**Computed band gap, c/a ratio and shortest interatomic distance of selected crystals that contain sulfur**

This table reports calculated band gap, c/a ratio and shortest interatomic distance for 11 crystals that contain sulfur. The calculations used PBE+D3(BJ) in the unnamed code.

| crystal | band gap (eV) | c/a | shortest distance (Å) |
|---|---|---|---|
| GaS (P6_3/mmc) | 1.56 | 4.303 | 2.34 |
| Na2S (P-3m1) | 1.34 | 0.964 | 2.71 |
| WS2 (R3m) | 0.91 | 5.740 | 2.41 |
| HfS2 (CdI2 type) | 0.85 | 1.600 | 2.54 |
| MoS2 (2H-MoS2 type) | 0.78 | 3.839 | 2.40 |
| MoS2 (3R-MoS2 type) | 0.77 | 5.706 | 2.40 |
| SiS2 (2H-MoS2 type) | 0.00 | 3.666 | 2.36 |
| GeS2 (2H-MoS2 type) | 0.00 | 3.099 | 2.50 |
| TaS2 (CdI2 type) | 0.00 | 1.738 | 2.47 |
| TiS2 (CdI2 type) | 0.00 | 1.643 | 2.41 |
| SnS2 (2H-MoS2 type) | 0.00 | 3.313 | 2.63 |

For the majority of entries, a larger shortest interatomic distance is accompanied by a smaller c/a ratio. WS2 and SiS2 depart from this tendency. WS2 has the larger shortest interatomic distance (2.41 Å against 2.36 Å), yet its c/a ratio (5.740) is larger than that of SiS2 (3.666). Another exception is found in SnS2 relative to TiS2: the shortest interatomic distance is larger for SnS2 (2.63 Å versus 2.41 Å), whereas the c/a ratio is larger for SnS2 (3.313 versus 1.643). With almost equal shortest interatomic distance, 2.40 Å for MoS2 (3R-MoS2 type) and 2.41 Å for TiS2, the two crystals still differ markedly in c/a ratio, at 5.706 and 1.643.